The distance to the site's neighbours and maximum gap near the Fermi level given here for 7 point defects in crystals that contain indium are computed values. They come from PBE calculations carried out with Quantum ESPRESSO 7.5.

```
crystal     crystal structure                      defect  mean distance to neighbours (Å)  max. gap near the Fermi level (eV)
Cs2InAgCl6              Fm-3m                    8.33% Se                           2.6466                                0.46
InBiPBr                     –                25% S, sheet                           2.6144                                0.45
YSc2In2N5                  Cm  Se-doped, cell of 30 atoms                           2.6002                                1.14
Cs2NaInF6               Fm-3m   K-doped, cell of 40 atoms                           2.5081                                5.33
Sc3In2N5                 C2/m  Zn-doped, cell of 30 atoms                           2.3253                                1.47
ZnAlInO4                  R3m  Sn-doped, cell of 28 atoms                           2.0774                                1.20
InBF4                    Pnma   S-doped, cell of 24 atoms                           1.9745                                1.59
```

The distance to the site's neighbours generally decreases with increasing maximum gap near the Fermi level. This holds for most, though not necessarily all, of the crystals. An example against the trend is K-doped Cs2NaInF6. Its maximum gap near the Fermi level of 5.33 eV exceeds the 1.20 eV of Sn-doped ZnAlInO4. Its distance to the site's neighbours of 2.5081 Å is nonetheless larger than that of Sn-doped ZnAlInO4, which is 2.0774 Å. Of all crystals listed, K-doped Cs2NaInF6 has the largest maximum gap near the Fermi level (5.33 eV). InBiPBr with 25% S has the smallest maximum gap near the Fermi level (0.45 eV).